The following table reports calculated maximum atomic spin moment, volume per atom and band gap on the k-point mesh for 7 crystals that contain calcium. The calculations were made with PBE+U, and VASP was used throughout. Gaps under 0.1 eV are given as zero. The column of mean atomic mass is derived from the chemical formulae rather than from the calculations.

| crystal | max. spin moment of an atom (μB) | mean atomic mass (u) | volume per atom (Å³) | gap on the k-point mesh (eV) |
|---|---|---|---|---|
| CaVAlO5 (P3_121) | 0.0 | 24.7 | 14.35 | 2.81 |
| Sr3CaNi2O6 (Cm) | 1.6 | 43.0 | 14.39 | 2.54 |
| SrCa3Mn2O8 (P4mm) | 3.0 | 31.8 | 12.25 | 0.82 |
| Ca2EuGe3O9 (P-1) | 6.7 | 39.6 | 15.45 | 0.66 |
| Ca9EuZn5As10 (Cm) | 6.7 | 63.6 | 23.99 | 0.60 |
| Ca2GdGa7Ir2 (R-3m) | 6.9 | 92.5 | 19.43 | 0.00 |
| Ca3Gd2Al9 (R3m) | 7.1 | 48.4 | 22.08 | 0.00 |

Taken as a whole, the table shows a smaller band gap on the k-point mesh for crystals whose maximum atomic spin moment is larger. Of the crystals listed, 4 contain oxygen. Their mean band gap on the k-point mesh is 1.71 eV, compared with 0.20 eV for the others.